Using SIESTA 5.4.2 with vdW-DF-C09, the formation energy, band gap and mean nearest-neighbour distance were calculated for 10 crystals of space group P2_1/c, and the results are collected in the table below.

| crystal | formation energy (eV/atom) | band gap (eV) | mean nearest-neighbour distance (Å) |
|---|---|---|---|
| BiSe | -0.2068 | 0.00 | 2.799 |
| WO2 | -1.9257 | 0.00 | 2.033 |
| Na2PdF4 | -2.2679 | 0.95 | 2.067 |
| Na2CuF4 | -2.4017 | 0.52 | 2.035 |
| Ba2TaBiO6 | -2.7183 | 0.00 | 2.195 |
| Ca2TaBiO6 | -2.7200 | 0.26 | 2.104 |
| Ca2ZnWO6 | -2.8900 | 3.11 | 2.019 |
| Sr2ZnWO6 | -2.9139 | 3.01 | 2.060 |
| TiO2 | -3.3866 | 2.13 | 1.921 |
| HfO2 | -3.8284 | 3.99 | 2.073 |

In most cases, a crystal with a higher formation energy has a smaller band gap. An exception is Na2PdF4: its formation energy is higher than that of Ba2TaBiO6 (-2.2679 eV/atom against -2.7183 eV/atom), yet its band gap is larger (0.95 eV against 0.00 eV). The formation energy ranges from -3.8284 eV/atom for HfO2 up to -0.2068 eV/atom for BiSe. The mean formation energy is -2.9118 eV/atom for the 7 crystals that contain oxygen and -1.6255 eV/atom for the others.